## The maximum gap near the Fermi level and maximum atomic spin moment of point defects in crystals that contain nitrogen

The table below holds the maximum gap near the Fermi level and maximum atomic spin moment of 17 point defects in crystals that contain nitrogen. All values were calculated with PBE in Quantum ESPRESSO 7.5.

```
crystal,crystal structure,defect,max. gap near the Fermi level (eV),max. spin moment of an atom (μB)
GaInN2,Pmc2_1,"Ga vacancy, cell of 31 atoms",0.230,0.49
Sc4AlInN6,C2,"Si-doped, cell of 48 atoms",0.256,0.18
AlIn2N3,P3m1,5.56% C,0.305,0.30
LiH2N,Fddd,25% Si,0.667,0.06
GaN,wurtzite,"Mn-doped, cell of 36 atoms",0.697,3.13
Zr3Hf3N8,Imm2,"Zr vacancy (6-fold site), cell of 27 atoms",0.793,0.30
Na3BN2,P2_1/c,"Hg-doped, cell of 24 atoms",0.932,0.37
Ge5SnN8,R-3m,10% Ga,1.060,0.10
Hf3Si3N8,R3,"Ge-doped, cell of 28 atoms",1.173,0.13
Al3Ga2InN6,Cm,"Ga vacancy (site 1 of 2), cell of 35 atoms",1.267,0.46
SiGe5N8,Pm,"C-doped, cell of 28 atoms",1.315,0.43
ScAl5N6,R3,"N vacancy (site 2 of 4), cell of 23 atoms",1.365,0.17
Al2InN3,Cmc2_1,16.7% C,1.457,0.35
AlGaB4N6,P3m1,"Ge-doped, cell of 48 atoms",1.777,0.25
Si3Ge3N8,Pm,"Si vacancy (site 1 of 3), cell of 27 atoms",2.087,0.26
AlBN2,P-4m2,"Pb-doped, cell of 32 atoms",2.115,0.13
GaAl3N4,Pm,"Ga vacancy, cell of 31 atoms",2.600,0.45
```

No clear relation between maximum atomic spin moment and maximum gap near the Fermi level emerges from the table. For the 5 crystals that contain gallium, the maximum atomic spin moment averages 0.96 μB. The remaining crystals average 0.23 μB.